# Computed ionisation energy and electron affinity for films that contain selenium

For 16 films that contain selenium, the table reports the ionisation energy and electron affinity as calculated with PBE in CP2K.

```json
[
  {"crystal": "CaSeO3(110)", "crystal structure": "Pnma", "film": "5.2 Å", "ionisation energy (eV)": 6.5, "electron affinity (eV)": 2.003},
  {"crystal": "LiInSe2(010)", "crystal structure": "Pna2_1", "film": "4.3 Å", "ionisation energy (eV)": 6.2, "electron affinity (eV)": 4.056},
  {"crystal": "AlGaSe3(010)", "crystal structure": "Cc", "film": "10.3 Å", "ionisation energy (eV)": 6.0, "electron affinity (eV)": 4.340},
  {"crystal": "Cd2SeS(11-20)", "crystal structure": "P3m1", "film": "4.3 Å", "ionisation energy (eV)": 6.0, "electron affinity (eV)": 3.747},
  {"crystal": "Cd3Se2S(110)", "crystal structure": "Cmc2_1", "film": "12.7 Å", "ionisation energy (eV)": 5.9, "electron affinity (eV)": 4.528},
  {"crystal": "ZnCdSeS(11-20)", "crystal structure": "R3m", "film": "8.2 Å", "ionisation energy (eV)": 5.9, "electron affinity (eV)": 4.161},
  {"crystal": "Cd2TeSe(11-20)", "crystal structure": "P3m1", "film": "9.1 Å", "ionisation energy (eV)": 5.5, "electron affinity (eV)": 4.066},
  {"crystal": "HgCdSe2(110)", "crystal structure": "Pmn2_1", "film": "11.4 Å", "ionisation energy (eV)": 5.5, "electron affinity (eV)": 4.808},
  {"crystal": "ZnCd3Te2Se2(11-20)", "crystal structure": "P3m1", "film": "11.1 Å", "ionisation energy (eV)": 5.3, "electron affinity (eV)": 4.019},
  {"crystal": "PtSnSe(001)", "crystal structure": "P2_13", "film": "9.5 Å", "ionisation energy (eV)": 5.1, "electron affinity (eV)": 4.639},
  {"crystal": "Ge2SnTe2Se(11-20)", "crystal structure": "P3m1", "film": "4.2 Å", "ionisation energy (eV)": 4.9, "electron affinity (eV)": 4.041},
  {"crystal": "Sn2SeS(11-20)", "crystal structure": "R-3m", "film": "4.2 Å", "ionisation energy (eV)": 4.9, "electron affinity (eV)": 3.589},
  {"crystal": "Ti3Se4(0001)", "crystal structure": "P6_3/m", "film": "5.3 Å", "ionisation energy (eV)": 4.5, "electron affinity (eV)": 4.337},
  {"crystal": "Sb4Te5Se(010)", "crystal structure": "Cm", "film": "8.5 Å", "ionisation energy (eV)": 4.5, "electron affinity (eV)": 3.658},
  {"crystal": "Sn4PbTe4Se(100)", "crystal structure": "I4mm", "film": "6.8 Å", "ionisation energy (eV)": 4.4, "electron affinity (eV)": 4.117},
  {"crystal": "NaCrSe2(11-20)", "crystal structure": "–", "film": "8 Å, Na at the surface", "ionisation energy (eV)": 4.3, "electron affinity (eV)": 4.140}
]
```

The electron affinity and the ionisation energy show no clear relation in this table. LiInSe2(010) and Sn4PbTe4Se(100) have nearly the same electron affinity (4.056 eV and 4.117 eV) but clearly different ionisation energies (6.2 eV and 4.4 eV).